### Computed density of states near the Fermi level and defect formation energy of selected tungsten vacancies in crystals that contain nitrogen

The following table summarises density of states near the Fermi level and defect formation energy for 16 tungsten vacancies in crystals that contain nitrogen. The values were computed in Quantum ESPRESSO at the PBE level.

| crystal | crystal structure | defect | DOS within 0.4 eV of the Fermi level (states/eV per atom) | defect formation energy (eV) |
|---|---|---|---|---|
| HfWN2 | P-6 | W vacancy (site 3 of 3), cell of 35 atoms | 0.23 | 1.24 |
| TaWN2 | Imm2 | W vacancy, cell of 31 atoms | 0.23 | -2.09 |
| TaW2N3 | P-6m2 | W vacancy, cell of 23 atoms | 0.25 | -2.10 |
| VWN2 | P6_3/mmc | W vacancy, cell of 31 atoms | 0.26 | 0.56 |
| TaWCN | Pmm2 | W vacancy, cell of 31 atoms | 0.27 | 3.78 |
| Nb3W2C2N3 | P3m1 | W vacancy (site 1 of 2), cell of 39 atoms | 0.27 | 4.98 |
| NbWCN | Pmm2 | W vacancy, cell of 31 atoms | 0.28 | 3.73 |
| TaW3N4 | Amm2 | W vacancy (site 1 of 3), cell of 23 atoms | 0.29 | -2.61 |
| NbW2CN2 | P3m1 | W vacancy (next to 3 C and 3 N), cell of 23 atoms | 0.32 | 2.59 |
| AlWCN | P3m1 | W vacancy, cell of 35 atoms | 0.33 | 2.26 |
| WMoN2 | P6_3/mmc | W vacancy, cell of 31 atoms | 0.36 | 0.20 |
| Ta2WMoN4 | P-6m2 | W vacancy, cell of 31 atoms | 0.37 | 1.37 |
| W4MoN5 | P-6m2 | W vacancy (site 1 of 2), cell of 39 atoms | 0.41 | -2.75 |
| Cr2W2CN | P4mm | W vacancy (next to 4 C and 1 N), cell of 23 atoms | 0.49 | 2.03 |
| WN | wurtzite | W vacancy, cell of 35 atoms | 0.60 | 1.66 |
| W3MoN4 | P3m1 | W vacancy (site 3 of 3), cell of 31 atoms | 0.60 | 1.47 |

If the table is divided, the 4 crystals that contain molybdenum give a mean density of states near the Fermi level of 0.43 states/eV per atom, and the others give 0.32 states/eV per atom. A clear connection between the density of states near the Fermi level and the defect formation energy is not apparent in these data. Only neutral defects are considered. Atoms are taken to be exchanged with the pure elements.